Volume per atom, density of states near the Fermi level and density, crystals of space group Pmm2

Entries: 17 crystals of space group Pmm2. For each, volume per atom, density of states near the Fermi level and density as calculated with PBEsol (VASP 6.6.1).

| crystal | volume per atom (Å³) | DOS within 0.2 eV of the Fermi level (states/eV per atom) | density (g/cm³) |
|---|---|---|---|
| ZrTiV2N4 | 9.59 | 0.6 | 6.4 |
| Zn3Ni3Ge2 | 12.61 | 0.4 | 8.5 |
| NiCu5Sn2 | 13.56 | 0.3 | 9.4 |
| Cu5PdSn2 | 14.16 | 0.3 | 9.7 |
| CoPtAsP | 14.47 | 0.6 | 10.3 |
| Zn3Ga2Pt3 | 14.50 | 0.3 | 13.2 |
| Cd3Cu5 | 14.64 | 0.3 | 9.3 |
| ZrTi2VSi4 | 15.00 | 0.6 | 4.8 |
| AgAuPd2 | 15.63 | 0.5 | 13.8 |
| GaNi3Ag3Bi | 15.95 | 0.5 | 10.1 |
| Al4SbPN2 | 16.13 | 0.1 | 3.7 |
| InNiCuSn | 16.93 | 0.3 | 8.7 |
| AlInAsN | 18.15 | 0.2 | 5.3 |
| ZnSiSbP | 22.64 | 0.2 | 4.5 |
| BePbSeS | 23.45 | 0.1 | 5.8 |
| In4SbAs2N | 25.81 | 0.2 | 6.0 |
| Si2Sn3Pb3 | 32.89 | 0.2 | 6.5 |

Range of volume per atom: from 9.59 Å³ for ZrTiV2N4 to 32.89 Å³ for Si2Sn3Pb3. Crystals with a higher density of states near the Fermi level mostly have a smaller volume per atom. ZrTi2VSi4 vs NiCu5Sn2: the density of states near the Fermi level of ZrTi2VSi4 is higher (0.6 states/eV per atom vs 0.3 states/eV per atom), its volume per atom larger (15.00 Å³ vs 13.56 Å³). Contrary to the trend. Mean volume per atom: 23.51 Å³ for the 3 crystals that contain silicon, 16.11 Å³ for the others.